The table below gives calculated values of the minimum optical phonon frequency and formation energy for 8 crystals that contain arsenic. All calculations used PBEsol as implemented in VASP.

```
crystal     structure  min. optical phonon at Γ (cm⁻¹)  formation energy (eV/atom)
InAuAs2        P4/mmm                           −79.52                        0.25
In2BSbAs2       I-4m2                            32.00                        0.25
K5Sr2As3       I4/mmm                            38.29                       −0.57
Ga2In3AsP4       Imm2                            49.96                       −0.25
Al4SbAs3        P-43m                            77.95                       −0.33
Ru2BiAsO6          R3                            86.96                       −0.94
MgAs2O6       P-42_1m                            93.54                       −1.55
K2TaAsO6        Fm-3m                           191.03                       −2.08
```

Crystals with a higher formation energy tend to have a lower minimum optical phonon frequency. For Ga2In3AsP4 and K5Sr2As3, the trend does not hold: the formation energy is −0.25 eV/atom for Ga2In3AsP4 and −0.57 eV/atom for K5Sr2As3, whereas the minimum optical phonon frequency is 49.96 cm⁻¹ and 38.29 cm⁻¹, respectively, so the minimum optical phonon frequency of Ga2In3AsP4 is higher.

The minimum optical phonon frequency ranges from −79.52 cm⁻¹ for InAuAs2 to 191.03 cm⁻¹ for K2TaAsO6. Averaged over the 3 crystals that contain oxygen, the minimum optical phonon frequency is 123.84 cm⁻¹. The remaining ones average 23.74 cm⁻¹.

Where a frequency in the table is negative, it represents an imaginary mode, and the structure cannot be regarded as stable in this form.